# Calculated Poisson's ratio and maximum zone-centre phonon frequency without LO shift of crystals of space group Pmm2 that contain germanium

The following table reports the Poisson's ratio and maximum zone-centre phonon frequency without LO shift of 13 crystals of space group Pmm2 that contain germanium. All values were computed at the MACE-MPA-0 level with MACE.

```
crystal     Poisson's ratio  max. phonon at Γ, no LO shift (cm⁻¹)
Si11Ge                0.261                                 417.7
PdPt5Si5Ge            0.337                                 369.7
Co5PdSi5Ge            0.328                                 353.1
Ni3Si2Ge              0.332                                 340.7
Ni2SiGe               0.344                                 323.3
SiGe2Pb               0.325                                 293.9
NiIrSiGe              0.382                                 282.2
Pd2SiGe               0.348                                 276.8
TiTaGe2               0.364                                 230.7
Sc2GaAuGe2            0.355                                 226.9
CoPdGe2               0.383                                 215.6
AlGe2Sn               0.358                                 205.9
Ge2SnPb               0.388                                 204.6
```

- The Poisson's ratio tends to be lower where the maximum zone-centre phonon frequency without LO shift is higher, although the trend is not strict.
- An exception is PdPt5Si5Ge: its maximum zone-centre phonon frequency without LO shift (369.7 cm⁻¹) is higher than that of SiGe2Pb (293.9 cm⁻¹), yet its Poisson's ratio (0.337) is higher than that of SiGe2Pb (0.325).
- NiIrSiGe and Sc2GaAuGe2 likewise do not follow the tendency. With 282.2 cm⁻¹, the maximum zone-centre phonon frequency without LO shift of NiIrSiGe is higher than the 226.9 cm⁻¹ of Sc2GaAuGe2, but its Poisson's ratio (0.382) is higher than that of Sc2GaAuGe2 (0.355).
- Of all entries, Ge2SnPb shows the highest Poisson's ratio, 0.388, and Si11Ge the lowest, 0.261.